## Table of maximum zone-centre phonon frequency without LO shift and Debye temperature across crystals of three elements

The following table gives calculated maximum zone-centre phonon frequency without LO shift and Debye temperature for 11 crystals of three elements. The calculations used MACE-MPA-0 and were carried out in MACE 0.3.16.

```json
[
  {"crystal": "Nb2Cd3Sb4", "structure": "P-43m", "max. phonon at Γ, no LO shift (cm⁻¹)": 159, "elastic Debye temperature (K)": 171.88},
  {"crystal": "Cs5AuSb2", "structure": "R-3m", "max. phonon at Γ, no LO shift (cm⁻¹)": 162, "elastic Debye temperature (K)": 101.07},
  {"crystal": "InAgPt6", "structure": "P4/mmm", "max. phonon at Γ, no LO shift (cm⁻¹)": 171, "elastic Debye temperature (K)": 232.05},
  {"crystal": "NbRu4Mo", "structure": "C2/m", "max. phonon at Γ, no LO shift (cm⁻¹)": 208, "elastic Debye temperature (K)": 314.37},
  {"crystal": "Si3Ge3Sn2", "structure": "Cm", "max. phonon at Γ, no LO shift (cm⁻¹)": 384, "elastic Debye temperature (K)": 290.61},
  {"crystal": "K2PdF4", "structure": "I4/mmm", "max. phonon at Γ, no LO shift (cm⁻¹)": 448, "elastic Debye temperature (K)": 270.50},
  {"crystal": "Zn6CdO7", "structure": "Imm2", "max. phonon at Γ, no LO shift (cm⁻¹)": 514, "elastic Debye temperature (K)": 363.37},
  {"crystal": "Hf2SeN2", "structure": "Immm", "max. phonon at Γ, no LO shift (cm⁻¹)": 515, "elastic Debye temperature (K)": 310.26},
  {"crystal": "Ta2NbN3", "structure": "Amm2", "max. phonon at Γ, no LO shift (cm⁻¹)": 527, "elastic Debye temperature (K)": 553.84},
  {"crystal": "HfTaC2", "structure": "P4/mmm", "max. phonon at Γ, no LO shift (cm⁻¹)": 638, "elastic Debye temperature (K)": 597.72},
  {"crystal": "TiSiO4", "structure": "Pmc2_1", "max. phonon at Γ, no LO shift (cm⁻¹)": 1068, "elastic Debye temperature (K)": 375.14}
]
```

The Debye temperature spans a range from 101.07 K for Cs5AuSb2 up to 597.72 K for HfTaC2. Sorting by Debye temperature and by maximum zone-centre phonon frequency without LO shift gives broadly similar orders, since crystals with a higher Debye temperature tend to have a higher maximum zone-centre phonon frequency without LO shift. When NbRu4Mo and K2PdF4 are compared, the tendency is reversed: NbRu4Mo has the higher Debye temperature, 314.37 K against 270.50 K, yet its maximum zone-centre phonon frequency without LO shift is lower, 208 cm⁻¹ against 448 cm⁻¹.